## Maximum atomic spin moment and maximum gap near the Fermi level of point defects in crystals that contain chromium

The workflow computed maximum atomic spin moment and maximum gap near the Fermi level for 6 point defects in crystals that contain chromium. It used LAK as the method and VASP as the program. The results are collected in the following table. Before these calculations, the structures had been relaxed with r2SCAN.

```
crystal    crystal structure                              defect  max. spin moment of an atom (μB)  max. gap near the Fermi level (eV)
CrCuS2                   R3m  S-on-Cu antisite, cell of 28 atoms                              3.06                                 0.7
CrClO                      –                      12.5% N, sheet                              2.91                                 1.4
ZrCrO3                  Pnma                             8.33% N                              3.63                                 0.9
CrF3                    R-3c          Zn-doped, cell of 32 atoms                              2.85                                 2.4
Rb3Cr2Cl9           P6_3/mmc          Br-doped, cell of 28 atoms                              2.92                                 2.6
CrGaO3                   R3c                            12.5% Ge                              3.07                                 2.6
```

No clear tendency links the maximum gap near the Fermi level to the maximum atomic spin moment in these data.